# Crystals that contain cadmium and their calculated maximum zone-centre phonon frequency without LO shift, density of states near the Fermi level and density

Listed here are 7 crystals that contain cadmium together with their maximum zone-centre phonon frequency without LO shift, density of states near the Fermi level and density, which were computed with PBE using SIESTA 5.4.2.

<table>
<tr><th>crystal</th><th>structure</th><th>max. phonon at Γ, no LO shift (cm⁻¹)</th><th>DOS within 0.2 eV of the Fermi level (states/eV per atom)</th><th>density (g/cm³)</th></tr>
<tr><td>InCd2O</td><td>Cmcm</td><td>358</td><td>0.285</td><td>7.57</td></tr>
<tr><td>CdPt3</td><td>Cu3Au type</td><td>184</td><td>1.011</td><td>17.55</td></tr>
<tr><td>Na6ZnCd2</td><td>C2/m</td><td>173</td><td>0.457</td><td>2.74</td></tr>
<tr><td>InCd2C</td><td>Cmcm</td><td>478</td><td>0.314</td><td>6.83</td></tr>
<tr><td>CdCu</td><td>Fd-3m</td><td>179</td><td>0.260</td><td>9.04</td></tr>
<tr><td>Li2CdGe</td><td>Heusler</td><td>365</td><td>0.331</td><td>4.99</td></tr>
<tr><td>CdAg2Sn</td><td>P3m1</td><td>152</td><td>0.338</td><td>8.62</td></tr>
</table>

The values give no clear sign that the maximum zone-centre phonon frequency without LO shift depends on the density here. The density ranges from 2.74 g/cm³ for Na6ZnCd2 up to 17.55 g/cm³ for CdPt3.